### Crystals of space group Cm: band gaps

Calculations with BLYP in Quantum ESPRESSO give the band gaps shown here. The set holds 13 crystals of space group Cm. The structures were relaxed beforehand with PBEsol, a different method. The calculations do not give the mean atomic mass. It follows directly from the formula.

| crystal | mean atomic mass (u) | band gap (eV) |
|---|---|---|
| Ge3SnTe4 | 105.88 | 0.304 |
| In6SbAs4P | 95.11 | 0.000 |
| Ba2SrCdSiGe4 | 88.14 | 0.000 |
| BaSr2CdSiGe4 | 82.62 | 0.000 |
| Ge3SnSe4 | 81.56 | 0.192 |
| Sr3CdSiGe4 | 77.10 | 0.000 |
| BaTaNb2O6 | 60.01 | 0.000 |
| Al4SbAs3 | 56.81 | 1.103 |
| Al2In3P5 | 55.33 | 1.185 |
| Al6SbAs4P | 51.19 | 1.597 |
| Hf2SiGe3N8 | 51.07 | 1.274 |
| MgZn2Cd3O6 | 49.02 | 0.633 |
| SiGe3Sn2N8 | 42.53 | 1.183 |

- A mean band gap of 1.295 eV holds for the 3 crystals that contain aluminium. The remaining crystals average 0.359 eV.
- Look at mean atomic mass and band gap side by side. A higher mean atomic mass usually comes with a smaller band gap.
- Ge3SnTe4 goes against this. Its mean atomic mass is higher than that of Sr3CdSiGe4, 105.88 u against 77.10 u. Yet its band gap is larger: 0.304 eV against 0.000 eV.
- Al2In3P5 and MgZn2Cd3O6 also break the pattern. Al2In3P5 has the higher mean atomic mass, 55.33 u against 49.02 u. Yet its band gap is larger: 1.185 eV against 0.633 eV.